## A look at band gap and surface energy in films that contain iodine

None of the values below were measured. The band gap and surface energy of these 11 films that contain iodine were calculated with PBE in VASP.

| crystal | crystal structure | film | band gap (eV) | surface energy (J/m²) |
|---|---|---|---|---|
| CuAuI2(11-20) | P3m1 | 6.7 Å | 1.70 | -0.04 |
| Cs2IF(11-20) | R-3m | 7.2 Å | 3.24 | 0.09 |
| Cs2PdI2F4(100) | C2/m | 13.3 Å | 0.76 | 0.12 |
| CsRbI2(11-20) | R-3m | 5.4 Å | 3.71 | 0.12 |
| CsRbICl(11-20) | R3m | 5.1 Å | 3.75 | 0.12 |
| Na3LiI4(10-10) | R-3m | 5.2 Å | 3.05 | 0.15 |
| BiSI(010) | Pnma | 8.3 Å | 2.15 | 0.19 |
| Ba6SiGeI4(010) | Fdd2 | 3.6 Å | 0.51 | 0.29 |
| LiGaAsI(11-20) | R3m | 10.4 Å | 1.04 | 0.32 |
| Hg2As3I(001) | C2/c | 12.5 Å | 0.00 | 0.42 |
| ScCu2IN2(100) | I-4m2 | 6.1 Å | 0.00 | 0.57 |

By and large, the larger the band gap, the lower the surface energy. Not every pair fits. With a band gap of 3.71 eV, CsRbI2(11-20) is ahead of CuAuI2(11-20) at 1.70 eV, but its surface energy of 0.12 J/m² is higher than the -0.04 J/m² of CuAuI2(11-20). Looking at surface energy alone, ScCu2IN2(100) leads with 0.57 J/m², and CuAuI2(11-20) trails with -0.04 J/m². On average, the surface energy comes to 0.11 J/m² for the 4 crystals that contain caesium, and to 0.27 J/m² for the rest.